The table below lists the change in volume per atom and density of states near the Fermi level of 9 point defects in crystals that contain niobium, all calculated with PBE in CP2K 2026.2.

```
crystal    crystal structure                      defect  change in volume (%)  DOS within 0.4 eV of the Fermi level (states/eV per atom)
TaNb4N5                 Amm2                       20% F                  20.6                                                      0.323
TaNb3N4                 Fmm2                       25% B                   3.9                                                      0.518
NbCrN                 P4/nmm  Mo-doped, cell of 24 atoms                   1.5                                                      0.403
ZrNbCN                   R3m                       25% B                   1.2                                                      0.337
Nb3VN4                 P-6m2                       25% C                   1.1                                                      0.382
Ta4NbN5                 Amm2                       20% O                   1.0                                                      0.264
Nb3W2C2N3               P3m1                       25% B                   0.9                                                      0.253
ZrNb2C3                P-3m1                     8.33% O                   0.1                                                      0.292
Nb4InC3             P6_3/mmc                      25% Zn                  -1.2                                                      0.294
```

If you sort the crystals by density of states near the Fermi level, the change in volume per atom generally climbs along with it, if not at every single step. Not all crystals follow this pattern. The density of states near the Fermi level is higher for Mo-doped NbCrN (0.403 states/eV per atom) than for TaNb4N5 with 20% F (0.323 states/eV per atom), whereas the change in volume per atom of Mo-doped NbCrN (1.5 %) is smaller than that of TaNb4N5 with 20% F (20.6 %). The change in volume per atom ranges from -1.2 % for Nb4InC3 with 25% Zn up to 20.6 % for TaNb4N5 with 20% F. The mean change in volume per atom is 8.5 % among the 3 crystals that contain tantalum, compared with 0.6 % among the rest.